Computed mean nearest-neighbour distance and surface energy for films with (001) faces

The table lists the mean nearest-neighbour distance and surface energy of 8 films with (001) faces, calculated with PBE in GPAW 26.7.0.

```
crystal,crystal structure,film,mean nearest-neighbour distance (Å),surface energy (J/m²)
SnO2(001),rutile,6.5 Å,2.001,1.641
NbC(001),rock salt,9.0 Å,2.142,1.430
TiSi(001),Pnma,12.5 Å,2.474,2.418
Cu(001),fcc,10.9 Å,2.554,1.425
Pt(001),fcc,15.9 Å,2.787,1.872
AuSn4(001),Ccce,13.1 Å,2.837,0.449
Al(001),fcc,8.0 Å,2.858,0.986
Al2Ga(001),C2/m,4.7 Å,2.867,0.670
```

Al2Ga(001) marks the upper end of the mean nearest-neighbour distance range with 2.867 Å, and SnO2(001) the lower end with 2.001 Å. Across the table, the mean nearest-neighbour distance largely falls as the surface energy rises. TiSi(001) and SnO2(001) do not follow this: TiSi(001) has the higher surface energy (2.418 J/m² against 1.641 J/m²), but its mean nearest-neighbour distance is larger (2.474 Å against 2.001 Å).